A table of volume per atom and density for crystals of space group I4/mmm that contain platinum

Calculations with MACE-MPA-0, carried out in MACE, give the volume per atom and density of the 14 crystals of space group I4/mmm that contain platinum listed below. As for the mean atomic mass, it follows from the formula rather than from the calculations.

```
crystal      volume per atom (Å³)  mean atomic mass (u)  density (g/cm³)
Mn2CoNi12Pt                 11.53                    67            9.614
Co8Pt                       11.55                    74           10.651
MnCo4Ni2Pt                  11.88                    75           10.537
MnCo2Ni4Pt                  11.91                    75           10.503
Fe3Ni4Pt                    12.00                    75           10.331
Ni2Pt                       12.66                   104           13.664
La4Pt3O10                   14.01                    77            9.070
Fe2Pt3                      14.38                   139           16.093
AlPt2                       14.88                   139           15.518
Pd2Pt                       15.47                   136           14.600
Pt                          15.93                   195           20.340
ZrPt8                       16.12                   184           18.913
GdPt2Si2                    17.46                   121           11.480
Au8Pt                       17.75                   197           18.408
```

On the whole, a larger volume per atom goes with a higher mean atomic mass in this table. Compared with Fe2Pt3, GdPt2Si2 has the larger volume per atom (17.46 Å³ against 14.38 Å³). Even so, its mean atomic mass is lower: 121 u against 139 u.

Some of these crystals exist only on paper, and calculations like these do not show which of them can be made.